## Overview of mean nearest-neighbour distance and formation energy for crystals that contain molybdenum

I've put the mean nearest-neighbour distance and formation energy of 12 crystals that contain molybdenum into the table below. The figures come from PBEsol calculations run in SIESTA.

```
crystal             mean nearest-neighbour distance (Å)  formation energy (eV/atom)
AgPtW3Mo3 (Pmmm)                                   2.78                      0.1985
GaMo3 (Pm-3n)                                      2.53                     -0.1714
TiAl4Mo (Amm2)                                     2.67                     -0.2909
LaMoP3 (Ama2)                                      2.45                     -0.3871
PdMoS4 (Imma)                                      2.40                     -0.4071
CaMgMo2Se8 (I-4)                                   2.43                     -0.5201
MoP2 (C2/m)                                        2.39                     -0.6271
AlMoN2 (P3m1)                                      1.91                     -0.8999
Hf3Nb2Mo3N8 (Pm)                                   2.20                     -1.3423
Zr3HfMo2N6 (P-3m1)                                 2.23                     -1.4280
Hf3W2MoN6 (P3)                                     2.08                     -1.4325
W3MoO12 (Amm2)                                     1.83                     -2.1833
```

There is a general tendency for the mean nearest-neighbour distance to be larger where the formation energy is higher. AlMoN2 has a higher formation energy than Zr3HfMo2N6 (-0.8999 eV/atom against -1.4280 eV/atom), but its mean nearest-neighbour distance, 1.91 Å, is smaller than that of Zr3HfMo2N6, 2.23 Å. The mean nearest-neighbour distance ranges from 1.83 Å for W3MoO12 up to 2.78 Å for AgPtW3Mo3. The calculations don't establish that all of these crystals can be made. Some are purely hypothetical.